# Substitution energy and change in volume per atom in niobium-doped crystals from calculations

For 10 niobium-doped crystals, the substitution energy and change in volume per atom were calculated with PBEsol. The calculations were done in VASP. The table shows the results.

```
crystal    crystal structure                                                             defect  substitution energy (eV)  change in volume (%)
Zr2Hf2N3                 R3m                                         Nb-doped, cell of 28 atoms                      1.20                -0.651
ZrTiTa2N4               Pmm2  Nb-doped, −1% biaxial strain in the (001) plane, cell of 32 atoms                      0.90                -0.623
Zr3TiO8                I-42m                                         Nb-doped, cell of 48 atoms                      3.25                -0.588
YScTa2O8                  P2                                         Nb-doped, cell of 24 atoms                      0.52                -0.331
TaFe2            cubic Laves                                         Nb-doped, cell of 24 atoms                      0.19                -0.100
TaN                    P-62m                                         Nb-doped, cell of 36 atoms                     -0.04                -0.018
ZnCdW2O8                  P2                                         Nb-doped, cell of 24 atoms                      0.27                 0.222
WN                   WC type                                         Nb-doped, cell of 36 atoms                     -2.35                 0.242
WMoN2                   Pmm2                                         Nb-doped, cell of 32 atoms                     -1.75                 0.395
ZrGe3O8                 Immm                                         Nb-doped, cell of 24 atoms                     -2.55                 3.111
```

The table spans values of the change in volume per atom from -0.651 % to 3.111 %. The top value is found for Nb-doped ZrGe3O8. The bottom value is found for Nb-doped Zr2Hf2N3. Crystals with a larger change in volume per atom tend to have a lower substitution energy. This is a general trend and not a strict rule. One exception can be seen when Nb-doped Zr3TiO8 is compared with Nb-doped Zr2Hf2N3. Nb-doped Zr3TiO8 has the larger change in volume per atom, -0.588 % against -0.651 %. But its substitution energy is higher, 3.25 eV against 1.20 eV. The defects are neutral. Their energies are for atoms exchanged with the pure elements.